The distance to the site's neighbours, density of states near the Fermi level and change in volume per atom shown here for 14 point defects in crystals that contain boron come from r2SCAN calculations run in VASP 6.6.1.

| crystal | crystal structure | defect | mean distance to neighbours (Å) | DOS within 0.4 eV of the Fermi level (states/eV per atom) | change in volume (%) |
|---|---|---|---|---|---|
| ZrB2 | P6/mmm | Hf-doped, cell of 24 atoms | 2.53 | 0.1 | -0.53 |
| LaB12 | Fm-3m | 8.33% N | 1.74 | 0.1 | -2.92 |
| InBP2 | P3m1 | Zn-doped, cell of 36 atoms | 2.31 | 0.1 | -2.48 |
| TiB2 | P6/mmm | Sc-doped, cell of 24 atoms | 2.42 | 0.1 | 2.01 |
| AlB2 | P6/mmm | Sn-doped, cell of 24 atoms | 2.53 | 0.1 | 6.38 |
| AlB3Sb2P2 | Cmm2 | Zn-doped, cell of 32 atoms | 2.45 | 0.1 | 2.32 |
| MgAlB4 | Immm | Cd-doped, cell of 24 atoms | 2.53 | 0.2 | 4.48 |
| OsB2 | Pmmn | 12.5% C | 1.75 | 0.2 | -0.67 |
| AgBF5 | P4/n | 10% O | 1.96 | 0.3 | -1.65 |
| YSc3B8 | P6/mmm | N-doped, cell of 24 atoms | 1.79 | 0.3 | -1.93 |
| TaB2 | P6/mmm | 25% Nb | 2.44 | 0.3 | 0.24 |
| Mo5B6 | Cmmm | 20% V | 2.30 | 0.4 | -2.33 |
| ScCo3B2 | P6/mmm | Mg-doped, cell of 36 atoms | 2.85 | 0.6 | -0.18 |
| YRu3B2 | P6/mmm | 8.33% C | 2.13 | 0.6 | -0.32 |

- In most cases, the crystals with a larger change in volume per atom also show a larger distance to the site's neighbours.
- Not every pair fits. The change in volume per atom of Sc-doped TiB2 is larger than that of Hf-doped ZrB2 (2.01 % against -0.53 %), and still the distance to the site's neighbours of Sc-doped TiB2 is smaller (2.42 Å against 2.53 Å).
- The mean change in volume per atom is 4.39 % across the 3 crystals that contain aluminium, compared with -0.98 % across the others.